The table below lists the maximum atomic spin moment and work function of 7 films that contain chromium, all calculated with PBE in CP2K. The structures themselves come from an earlier relaxation with PBEsol.

```
crystal         crystal structure    film  max. spin moment of an atom (μB)  work function (eV)
LiCrPBr(11-20)               P3m1   3.5 Å                              3.48                4.82
CrCuS2(11-20)                 R3m   3.5 Å                              3.23                4.67
CrPtSb2(10-10)              P-3m1   3.6 Å                              4.20                4.74
TiCrN2(110)                P4/mmm   8.3 Å                              2.88                3.21
CrSb(10-10)             NiAs type  13.7 Å                              3.52                4.76
NaCrSe2(11-20)               R-3m   3.7 Å                              3.43                4.08
Nb2CrFe(110)               P4/mmm   8.6 Å                              1.93                4.35
```

As a rule, though not without exceptions, the maximum atomic spin moment is larger where the work function is larger. The rule does not hold for every pair. LiCrPBr(11-20) has a larger work function than CrPtSb2(10-10) (4.82 eV against 4.74 eV), yet a smaller maximum atomic spin moment (3.48 μB against 4.20 μB). Of all the crystals listed, CrPtSb2(10-10) has the largest maximum atomic spin moment (4.20 μB) and Nb2CrFe(110) the smallest maximum atomic spin moment (1.93 μB).